### Calculated band gaps of crystals that contain lead

We look at the band gaps of 9 crystals that contain lead. The numbers are calculated, not measured. The method is LDA, and the program is VASP. The atomic positions and cells had already been relaxed with rev-vdW-DF2. Mean atomic mass needs no calculation of the crystal. The formula fixes it.

```
crystal             mean atomic mass (u)  band gap (eV)
AlPd3Pb2I2 (Imm2)                    127           0.00
TiPbTe3 (R3m)                        128           0.00
GePbS3 (P2_1/c)                       75           1.59
AlPd3Pb2Cl2 (Imm2)                   104           0.00
BePbF4 (Pnma)                         49           5.01
AlPd3Pb2Br2 (Imm2)                   115           0.00
TiPbCl6 (R3)                          58           1.92
PbBrF (P4/nmm)                       102           2.35
PbBr2 (Pnma)                         122           2.26
```

The mean atomic mass and the band gap tend to move in opposite directions. A higher mean atomic mass mostly comes with a smaller band gap. One exception is PbBrF against TiPbCl6. PbBrF has the higher mean atomic mass (102 u against 58 u). Yet its band gap is larger: 2.35 eV against 1.92 eV. The mean atomic mass of AlPd3Pb2Cl2 is 104 u, and that of PbBrF is 102 u. These are close. The band gap is not: 0.00 eV for AlPd3Pb2Cl2, 2.35 eV for PbBrF.